### Exercise on films that contain scandium: surface energy and mean nearest-neighbour distance

For this exercise we calculated the surface energy and mean nearest-neighbour distance of 14 films that contain scandium with MACE-MPA-0, using MACE, and collected the results in the table.

| crystal | crystal structure | film | surface energy (J/m²) | mean nearest-neighbour distance (Å) |
|---|---|---|---|---|
| Sc2TeS2(010) | Immm | 5.1 Å | 0.3 | 2.5587 |
| ScNbO4(001) | I4_1/a | 5.3 Å | 0.5 | 1.9301 |
| ScGaO3(100) | C2/m | 18.8 Å | 0.5 | 1.9049 |
| ScTe(11-20) | NiAs type | 6.1 Å | 0.7 | 2.8638 |
| LiSc(100) | P4/nmm | 6.4 Å | 0.8 | 3.0624 |
| ScInN2(100) | C2/m | 6.9 Å | 0.9 | 2.2199 |
| ScNbGa2Sb2(010) | Amm2 | 7.9 Å | 0.9 | 2.7975 |
| CuScO2(11-20) | P6_3/mmc | 8.0 Å | 1.1 | 1.8917 |
| ScAlAg2(110) | Heusler | 6.9 Å | 1.1 | 2.8296 |
| Mg2Sc6O(111) | Fm-3m | 20.8 Å | 1.2 | 2.4487 |
| ScMnAu4(010) | C2/m | 5.4 Å | 1.2 | 2.7982 |
| Sc5InN6(010) | Cmmm | 13.7 Å | 1.4 | 2.2043 |
| ScAl2GaN4(010) | Cm | 4.9 Å | 1.6 | 1.8719 |
| Sc3AlN4(11-20) | R-3m | 6.3 Å | 2.1 | 1.9885 |

Knowing the mean nearest-neighbour distance of a crystal here tells us little about its surface energy. Of the crystals in the table, LiSc(100) has the largest mean nearest-neighbour distance, 3.0624 Å, and ScAl2GaN4(010) has the smallest, 1.8719 Å. Compare ScGaO3(100) and ScAl2GaN4(010). The mean nearest-neighbour distance hardly differs (1.9049 Å against 1.8719 Å), while the surface energy differs clearly (0.5 J/m² against 1.6 J/m²).